# Fermi velocities of crystals of three elements

GPAW with local orbitals calculations with PBE gave the Fermi velocities of the 6 crystals of three elements tabulated below. All calculations use structures relaxed earlier with PBEsol. Mean atomic masses follow from the formulas, not from the calculations.

```
crystal                mean Fermi velocity (×10⁵ m/s)  mean atomic mass (u)
MnCoPb (half-Heusler)                             2.7                   107
Fe2AsBr (P-6m2)                                   2.0                    67
InPdSn2 (P-3m1)                                   7.5                   115
TaSiC2 (P3m1)                                     3.3                    58
NbWMo (P3m1)                                      7.8                   124
CuBiTe2 (R3m)                                     4.1                   132
```

NbWMo has the highest Fermi velocity in the table (7.8 ×10⁵ m/s), Fe2AsBr the lowest Fermi velocity (2.0 ×10⁵ m/s). As a rule, the mean atomic mass is higher where the Fermi velocity is higher. InPdSn2 and CuBiTe2 run against the tendency. InPdSn2 has the higher Fermi velocity, 7.5 ×10⁵ m/s against 4.1 ×10⁵ m/s, yet the lower mean atomic mass, 115 u against 132 u.